### Crystals that contain mercury: mean nearest-neighbour distance, elastic constant C13, Young's modulus and elastic constant C12

The table lists mean nearest-neighbour distance, elastic constant C13, Young's modulus and elastic constant C12 for 14 crystals that contain mercury, calculated with PET-MAD-S 1.6 in UPET.

| crystal | structure | mean nearest-neighbour distance (Å) | C13 (GPa) | Young's modulus (GPa) | C12 (GPa) |
|---|---|---|---|---|---|
| Cd4HgTe5 | R3m | 2.8377 | 27.04 | 24.46 | 31.10 |
| Ag2HgSnSe4 | I-42m | 2.6036 | 43.58 | 28.50 | 43.16 |
| Cd4Hg3Te6Se | R3m | 2.8012 | 27.08 | 31.14 | 31.61 |
| Hg5SeS4 | I-4m2 | 2.5839 | 48.19 | 34.36 | 34.43 |
| Cd2HgSeS2 | P3m1 | 2.5792 | 39.29 | 40.72 | 46.62 |
| HgSnPb2Te4 | P4/mmm | 3.1770 | 18.12 | 45.25 | 39.65 |
| ZnHg4S5 | I-4m2 | 2.5029 | 52.48 | 46.28 | 36.37 |
| MgZn5Hg2Te8 | P3m1 | 2.6867 | 24.95 | 49.42 | 31.52 |
| MgZn2Hg3S6 | P3m1 | 2.4296 | 44.05 | 51.40 | 48.90 |
| ZnHgSe2 | P3m1 | 2.5314 | 35.21 | 51.80 | 39.70 |
| Cu2HgPbS4 | I-42m | 2.3716 | 57.48 | 56.17 | 56.27 |
| Zn2HgS3 | P3m1 | 2.3777 | 45.38 | 64.07 | 50.28 |
| Zn4HgS5 | I-4m2 | 2.3599 | 59.48 | 74.12 | 35.02 |
| HgGeN2 | P3m1 | 1.9404 | 94.09 | 139.92 | 82.01 |

- Of the crystals listed, HgSnPb2Te4 has the largest mean nearest-neighbour distance and HgGeN2 the smallest.
- Crystals with a larger mean nearest-neighbour distance mostly have a lower elastic constant C13.
- Ag2HgSnSe4 and ZnHgSe2 depart from this. The mean nearest-neighbour distance of Ag2HgSnSe4 is larger (2.6036 Å against 2.5314 Å), but its elastic constant C13 is higher (43.58 GPa against 35.21 GPa).